This page collects calculated densities of states at the Fermi level for 9 crystals of space group C2/m. The calculations used PBE as implemented in CP2K. Only the mean atomic mass is not a calculated value. It is derived from the formula.

| crystal | mean atomic mass (u) | DOS at the Fermi level (states/eV per atom) |
|---|---|---|
| Si2C | 22.73 | 0.18 |
| Cd4Ni3 | 89.39 | 0.63 |
| Al2Ga3Fe5 | 54.24 | 0.84 |
| ZrHfH4 | 45.62 | 0.18 |
| Zn5Ni4Pt | 75.68 | 0.28 |
| Cd4Pd3 | 109.84 | 0.36 |
| Cd4Pt3 | 147.84 | 0.42 |
| SrHfC4 | 52.36 | 0.25 |
| ZrTiH4 | 23.85 | 0.30 |

The density of states at the Fermi level follows no single direction down the group: Cd4Ni3 0.63 states/eV per atom, Cd4Pd3 0.36 states/eV per atom, Cd4Pt3 0.42 states/eV per atom. The density of states at the Fermi level mostly follows the mean atomic mass. A crystal whose mean atomic mass is higher usually also has a higher density of states at the Fermi level. Compare Cd4Pd3 and Al2Ga3Fe5: the mean atomic mass of Cd4Pd3 is higher (109.84 u against 54.24 u), while its density of states at the Fermi level of 0.36 states/eV per atom is lower than the 0.84 states/eV per atom of Al2Ga3Fe5.